## Data on minimum direct gap and mean nearest-neighbour distance for crystals that contain lanthanum

Using VASP at the PBE level, we calculated the minimum direct gap and mean nearest-neighbour distance of 6 crystals that contain lanthanum. The table summarizes the results. Unlike the other columns, the mean atomic mass comes directly from the formula, not from the calculations.

| crystal | structure | minimum direct gap (eV) | mean atomic mass (u) | mean nearest-neighbour distance (Å) |
|---|---|---|---|---|
| LaTi2CuO6 | P4/mmm | 1.3 | 39.42 | 2.091 |
| LaYSc2O6 | P-3m1 | 3.2 | 41.37 | 2.129 |
| LaF3 | P6_3/m | 6.5 | 48.98 | 2.429 |
| NaSrLaWO6 | F-43m | 2.6 | 52.94 | 2.197 |
| LaGa2BiO6 | R32 | 2.4 | 58.33 | 2.082 |
| La3LuO6 | R-3 | 3.9 | 68.77 | 2.284 |

With 6.5 eV, LaF3 shows the largest minimum direct gap. LaTi2CuO6 shows the smallest, with 1.3 eV. In most cases, the mean nearest-neighbour distance is larger where the minimum direct gap is larger. LaYSc2O6 departs from this trend: its minimum direct gap of 3.2 eV exceeds the 2.6 eV of NaSrLaWO6, yet its mean nearest-neighbour distance of 2.129 Å is smaller than the 2.197 Å of NaSrLaWO6.